This entry collects minimum direct gaps of 8 crystals of four elements. We calculated everything with rev-vdW-DF2, using VASP 6.6.1. The mean atomic mass doesn't depend on the calculations at all. It follows from the formula.

| crystal | structure | mean atomic mass (u) | minimum direct gap (eV) |
|---|---|---|---|
| ZnGe2SnO4 | I4mm | 49.17 | 1.44 |
| W4TeSe4S3 | P3m1 | 106.25 | 0.77 |
| Mo4TeSe4S3 | P3m1 | 76.96 | 0.69 |
| Sc6Sn3Te11Se | Cm | 100.40 | 0.64 |
| SnPb4Te4S | R3m | 149.00 | 0.53 |
| PtSnSe3S | Pm | 97.13 | 0.45 |
| W2SnSe2S4 | Cm | 85.84 | 0.40 |
| CdGeSb2Se5 | P3m1 | 91.49 | 0.21 |

We see no clear connection between mean atomic mass and minimum direct gap for these crystals. Of all crystals in the table, ZnGe2SnO4 has the largest minimum direct gap (1.44 eV) and CdGeSb2Se5 the smallest minimum direct gap (0.21 eV).